Listed here are 12 crystals of space group Pmm2 that contain carbon together with their formation energy and lattice parameter a, which were computed with PET-MAD-S 1.6 using UPET 0.3.1. The mean atomic mass listed in the table is not a result of the calculations but follows directly from the chemical formula.

| crystal | formation energy (eV/atom) | a (Å) | mean atomic mass (u) |
|---|---|---|---|
| Si3GeSnC3 | 0.1596 | 3.120 | 38.95 |
| VWSiC | -0.1080 | 2.785 | 68.72 |
| WMoC2 | -0.2074 | 2.835 | 75.95 |
| ZrTaC2 | -0.2861 | 2.888 | 74.05 |
| HfWC2 | -0.2894 | 2.896 | 96.59 |
| TaWC2 | -0.2949 | 2.864 | 97.20 |
| VWC2 | -0.3000 | 2.782 | 64.70 |
| NbWC2 | -0.3176 | 2.865 | 75.19 |
| TiWC2 | -0.3573 | 2.804 | 63.93 |
| NbW3C2N2 | -0.4713 | 2.914 | 87.06 |
| VWCN | -0.5998 | 2.763 | 65.20 |
| ZrHf3CN3 | -1.7691 | 3.232 | 85.09 |

No consistent pattern links the mean atomic mass to the formation energy among the crystals listed. The formation energy is highest for Si3GeSnC3, at 0.1596 eV/atom, and lowest for ZrHf3CN3, at -1.7691 eV/atom.